## Minimum direct gaps of crystals that contain indium

Minimum direct gaps were calculated for 12 crystals that contain indium with revPBE in VASP 6.6.1 and are collected below. Geometry from a prior relaxation with PBEsol. Mean atomic mass: taken from the formula, not computed.

```json
[
  {"crystal": "GaInO3", "structure": "Cm", "mean atomic mass (u)": 47, "minimum direct gap (eV)": 1.394},
  {"crystal": "ZnIn2O4", "structure": "spinel", "mean atomic mass (u)": 51, "minimum direct gap (eV)": 1.452},
  {"crystal": "AlGaIn2O6", "structure": "R3", "mean atomic mass (u)": 42, "minimum direct gap (eV)": 2.345},
  {"crystal": "CuInS2", "structure": "I-42d", "mean atomic mass (u)": 61, "minimum direct gap (eV)": 0.169},
  {"crystal": "In2SiGeO7", "structure": "Cm", "mean atomic mass (u)": 40, "minimum direct gap (eV)": 2.679},
  {"crystal": "GaInO3", "structure": "R-3", "mean atomic mass (u)": 47, "minimum direct gap (eV)": 2.050},
  {"crystal": "AlGaInB5N8", "structure": "Pm", "mean atomic mass (u)": 24, "minimum direct gap (eV)": 2.598},
  {"crystal": "In2O3", "structure": "R-3c", "mean atomic mass (u)": 56, "minimum direct gap (eV)": 1.363},
  {"crystal": "Sc2GaIn2N5", "structure": "R3m", "mean atomic mass (u)": 46, "minimum direct gap (eV)": 1.538},
  {"crystal": "In2AsP", "structure": "Pm", "mean atomic mass (u)": 84, "minimum direct gap (eV)": 0.193},
  {"crystal": "Sc2GaInO6", "structure": "R3", "mean atomic mass (u)": 37, "minimum direct gap (eV)": 3.600},
  {"crystal": "ScInSiGeO7", "structure": "P1", "mean atomic mass (u)": 34, "minimum direct gap (eV)": 3.536}
]
```

The largest minimum direct gap belongs to Sc2GaInO6 (3.600 eV) and the smallest to CuInS2 (0.169 eV). In most rows a larger minimum direct gap goes with a lower mean atomic mass. Counterexample: minimum direct gap of Sc2GaInO6 is larger than that of AlGaInB5N8 (3.600 eV, 2.598 eV), yet the mean atomic mass of Sc2GaInO6 is higher (37 u, 24 u). The 3 crystals that contain scandium average 2.891 eV in minimum direct gap. The others average 1.583 eV.